## Young's modulus and elastic constant C11 of crystals of three elements

For this table we took 17 crystals of three elements and ran MACE-MPA-0 calculations in MACE to get their Young's modulus and elastic constant C11.

```
crystal	structure	Young's modulus (GPa)	C11 (GPa)
Al4AsP3	R3m	109.49	159.7
Nb6InSi	Pm-3	184.49	269.3
Mg2AgPt	P4/mmm	86.96	103.5
Mg4Te3Se	P-4m2	36.19	62.0
CaMn2Ga2	I4/mmm	72.13	67.8
Na5Au3O4	I4/mmm	77.03	77.9
FeCoSi4	R-3m	113.20	242.4
InNi2Ag	P-6m2	83.90	126.6
Mg2PCl	R3m	23.57	63.2
TiTaGe2	R-3m	159.38	223.0
TiIn3O6	R3	137.98	224.8
Fe2PdIr	P4/mmm	212.84	306.9
Mg3Hg2Se5	I-4m2	41.22	66.5
Mn2FeGe	F-43m	180.54	178.6
CsGaCl3	cubic perovskite	33.57	46.6
NaBiO2	R-3m	79.40	134.2
NiCu2Ag	P-3m1	108.74	184.2
```

On the whole, elastic constant C11 and Young's modulus moved together here. Where the elastic constant C11 was higher, the Young's modulus was mostly higher. FeCoSi4 and Mn2FeGe were among the cases that broke the trend. With 242.4 GPa, FeCoSi4 had an elastic constant C11 that was higher than the 178.6 GPa of Mn2FeGe, and still its Young's modulus of 113.20 GPa was lower than the 180.54 GPa of Mn2FeGe. NaBiO2 and Mg2AgPt broke the pattern too: NaBiO2 had the higher elastic constant C11, 134.2 GPa against 103.5 GPa, yet its Young's modulus was lower, 79.40 GPa against 86.96 GPa.